### Computed maximum gap near the Fermi level and defect formation energy of selected point defects in crystals that contain germanium

This brief collects calculated values of maximum gap near the Fermi level and defect formation energy for 13 point defects in crystals that contain germanium. All calculations were done with PBE in VASP 6.6.1.

| crystal | crystal structure | defect | max. gap near the Fermi level (eV) | defect formation energy (eV) |
|---|---|---|---|---|
| Ga4GeO8 | C2/m | O interstitial, cell of 27 atoms | 1.4 | 2.129 |
| Ge2N2O | Cmc2_1 | N vacancy, cell of 29 atoms | 1.2 | 2.645 |
| MgGeN2 | R-3m | N vacancy, cell of 27 atoms | 1.3 | 3.211 |
| Si6GeC5 | P31m | Ge-on-C antisite (site 1 of 2), cell of 36 atoms | 0.7 | 3.638 |
| ZrSi2Ge2SnN8 | Pm | Si-on-Ge antisite (site 2 of 2), cell of 28 atoms | 1.9 | -2.218 |
| Si7Ge3 | R3m | Si-on-Ge antisite (site 3 of 3), cell of 30 atoms | 0.6 | 0.002 |
| GeSb2Te4 | – | Sb vacancy (site 1 of 2), sheet, cell of 27 atoms | 0.5 | 0.961 |
| GaGeTe | – | Ge-on-Te antisite, sheet, cell of 24 atoms | 0.3 | 1.724 |
| Si4GeSnN8 | Pm | Sn-on-Si antisite (site 3 of 4), cell of 28 atoms | 2.5 | 4.028 |
| Ge3N4 | I-43d | Ge interstitial, cell of 29 atoms | 0.8 | 7.792 |
| Si2GeSnO8 | C2 | O interstitial, cell of 25 atoms | 2.5 | 1.662 |
| Si3GeSn2N8 | Imm2 | Si-on-Sn antisite, cell of 28 atoms | 1.5 | -3.415 |
| SiGeO4 | P2_1 | Si vacancy, cell of 23 atoms | 2.1 | 15.100 |

Across these entries, the defect formation energy and the maximum gap near the Fermi level vary without an evident pattern between them. The 4 crystals that contain tin have a mean defect formation energy of 0.014 eV, while the others have a mean of 4.134 eV.